## Maximum atomic spin moment, formation energy and density of states near the Fermi level across crystals that contain barium

Using CP2K and PBEsol, the maximum atomic spin moment, formation energy and density of states near the Fermi level were calculated for 11 crystals that contain barium, as listed in the table below. Keep in mind that the mean atomic mass comes straight from the formula, not from the calculations.

| crystal | max. spin moment of an atom (μB) | formation energy (eV/atom) | mean atomic mass (u) | DOS within 0.2 eV of the Fermi level (states/eV per atom) |
|---|---|---|---|---|
| BaYCuRuO5 (P4mm) | 0.247 | -1.9947 | 52 | 0.417 |
| BaCuO2 (Pmma) | 0.510 | -1.6231 | 58 | 0.361 |
| Ba2TaRuO6 (Fm-3m) | 0.775 | -2.6091 | 65 | 0.338 |
| Ba2VPN4 (P4mm) | 0.925 | -0.7796 | 52 | 0.243 |
| Ba2ZrVO6 (P4/mmm) | 1.056 | -3.0607 | 51 | 0.250 |
| Ba2HfVO6 (P4/mmm) | 1.082 | -3.1309 | 60 | 0.250 |
| Ba2VSiO6 (P4/mmm) | 1.134 | -2.7030 | 45 | 0.256 |
| BaCaAlRuO6 (F-43m) | 1.702 | -2.3373 | 40 | 0.259 |
| BaCr2SnO6 (P4/mmm) | 2.205 | -2.0042 | 46 | 0.484 |
| BaYCrCuO5 (P4mm) | 2.768 | -2.3857 | 47 | 0.287 |
| BaMn2SnO6 (P4/mmm) | 3.059 | -1.8784 | 46 | 0.197 |

BaMn2SnO6 has the largest maximum atomic spin moment in the table, at 3.059 μB, and BaYCuRuO5 the smallest, at 0.247 μB. A higher mean atomic mass tends to come with a smaller maximum atomic spin moment in this table. BaYCrCuO5 does not fit this tendency. Its mean atomic mass is higher than that of Ba2VSiO6 (47 u against 45 u), yet its maximum atomic spin moment is larger (2.768 μB against 1.134 μB). The same break in the trend shows up for Ba2HfVO6 and BaYCuRuO5. Although Ba2HfVO6 has the higher mean atomic mass of the two (60 u versus 52 u), its maximum atomic spin moment (1.082 μB) is larger than that of BaYCuRuO5 (0.247 μB).